Calculations with rev-vdW-DF2 in CP2K give the electron affinity, minimum direct gap and ionisation energy of 11 films that contain sulfur, collected in the table. All structures had been relaxed with PBE prior to these calculations.

| crystal | crystal structure | film | electron affinity (eV) | minimum direct gap (eV) | ionisation energy (eV) |
|---|---|---|---|---|---|
| ReMoTe2S2(110) | Imm2 | 10.2 Å | 4.533 | 0.32 | 4.73 |
| TaAgS3(110) | Cmcm | 9.9 Å | 5.456 | 0.53 | 5.69 |
| Ge3TeSeS(010) | Cm | 10.0 Å | 4.431 | 0.76 | 5.17 |
| ScInS3(10-10) | P6_3/mmc | 7.2 Å | 5.337 | 0.96 | 6.30 |
| TlBiSeS(100) | C2/m | 7.5 Å | 3.616 | 1.21 | 4.51 |
| Na3AsS4(001) | P-42_1c | 14.4 Å | 4.444 | 1.62 | 6.06 |
| ZnHgS2(11-20) | P3m1 | 6.0 Å | 4.455 | 1.71 | 6.15 |
| AgGaS2(110) | I-42d | 6.1 Å | 4.372 | 1.86 | 6.19 |
| Cd3TeS2(11-20) | P-3m1 | 4.0 Å | 3.793 | 2.10 | 5.77 |
| ZrHfSO3(010) | – | 10 Å, S at the surface | 4.893 | 2.38 | 7.24 |
| Zn3Cd2S5(11-20) | R3m | 4.0 Å | 3.907 | 2.38 | 6.29 |

In most cases, the ionisation energy is higher where the minimum direct gap is larger. Cd3TeS2(11-20) departs from this trend: its minimum direct gap of 2.10 eV exceeds the 0.96 eV of ScInS3(10-10), yet its ionisation energy of 5.77 eV is lower than the 6.30 eV of ScInS3(10-10).